### Computed values for crystals that contain carbon: minimum optical phonon frequency, minimum direct gap, mean nearest-neighbour distance and maximum zone-centre phonon frequency without LO shift

For each of 6 crystals that contain carbon, the table gives the minimum optical phonon frequency, minimum direct gap, mean nearest-neighbour distance and maximum zone-centre phonon frequency without LO shift as calculated with PBEsol in VASP 6.6.1.

```
crystal  structure  min. optical phonon at Γ (cm⁻¹)  minimum direct gap (eV)  mean nearest-neighbour distance (Å)  max. phonon at Γ, no LO shift (cm⁻¹)
CO2         P6_322                             -289                    5.794                                1.380                                  1346
ZnCO3         R-3c                              150                    4.539                                1.456                                  1404
Si5GeC6       P3m1                              120                    2.989                                1.893                                   920
CaAl2C2      P-3m1                              200                    1.836                                2.176                                   594
LiGaC     P6_3/mmc                               58                    1.707                                2.193                                   658
Ti2CO2       I-4m2                              166                    0.861                                1.873                                   727
```

At 2.193 Å, the mean nearest-neighbour distance of LiGaC is the largest in the table. The mean nearest-neighbour distance of CO2, at 1.380 Å, is the smallest. On the whole, a higher maximum zone-centre phonon frequency without LO shift goes with a smaller mean nearest-neighbour distance. ZnCO3 is an exception: its maximum zone-centre phonon frequency without LO shift is higher than that of CO2 (1404 cm⁻¹ against 1346 cm⁻¹), yet its mean nearest-neighbour distance is larger (1.456 Å against 1.380 Å).

Imaginary phonon frequencies are recorded in the table as negative numbers. Any such value means that the structure is not stable in this form.